rSCAN calculations in VASP 6.6.1 give the minimum direct gap and mean nearest-neighbour distance of the 6 crystals of space group P-43m that contain nitrogen listed here. The mean atomic mass needs no calculation beyond the formula.

| crystal | minimum direct gap (eV) | mean nearest-neighbour distance (Å) | mean atomic mass (u) |
|---|---|---|---|
| GaIn3N4 | 0.30 | 2.05 | 58.78 |
| ScIn3N4 | 1.45 | 2.13 | 55.68 |
| AlIn3N4 | 0.91 | 2.01 | 53.43 |
| InB3N4 | 3.87 | 1.71 | 25.41 |
| ScB3N4 | 3.96 | 1.69 | 16.68 |
| AlB3N4 | 4.19 | 1.64 | 14.43 |

Of all entries, ScIn3N4 has the largest mean nearest-neighbour distance (2.13 Å) and AlB3N4 the smallest (1.64 Å). As a rule, where the mean atomic mass is higher, the mean nearest-neighbour distance is larger too. One exception is GaIn3N4. Its mean atomic mass is higher than that of ScIn3N4, 58.78 u against 55.68 u, but its mean nearest-neighbour distance is smaller, 2.05 Å against 2.13 Å.